Computed change in volume per atom and distance to the site's neighbours across point defects in crystals that contain oxygen

Below you'll find change in volume per atom and distance to the site's neighbours of 12 point defects in crystals that contain oxygen, as calculated with r2SCAN in the unnamed plane-wave code.

```
crystal   crystal structure                      defect  change in volume (%)  mean distance to neighbours (Å)
BiVO4                I4_1/a                    3.12% Cl                   3.4                             2.33
SnO2                 rutile                    12.5% Pd                  -1.4                             2.02
LaVO4                P2_1/c  Nb-doped, cell of 24 atoms                   1.7                             1.85
Ba3Nb2O8               R-3m                     3.12% S                   2.0                             2.30
Ca3SnO                Pm-3m  As-doped, cell of 40 atoms                  -1.2                             3.39
VO2                    Pnma                      25% Ru                   2.5                             2.00
Ta2O5                  Cmmm                       5% Se                   1.7                             2.66
In2Si2O7               C2/m                      25% Nb                   5.9                             1.90
SrHfO3               I4/mcm                    12.5% Ta                  -0.5                             2.02
YCuO2                  R-3m  Ti-doped, cell of 28 atoms                  -3.7                             2.09
ZrO2               P4_2/nmc  Ca-doped, cell of 48 atoms                   1.1                             2.29
BiFeO3                  R3c  Ti-doped, cell of 30 atoms                   0.7                             1.99
```

As-doped Ca3SnO has the largest distance to the site's neighbours here (3.39 Å), and Nb-doped LaVO4 the smallest (1.85 Å). There's no obvious connection between change in volume per atom and distance to the site's neighbours in these numbers.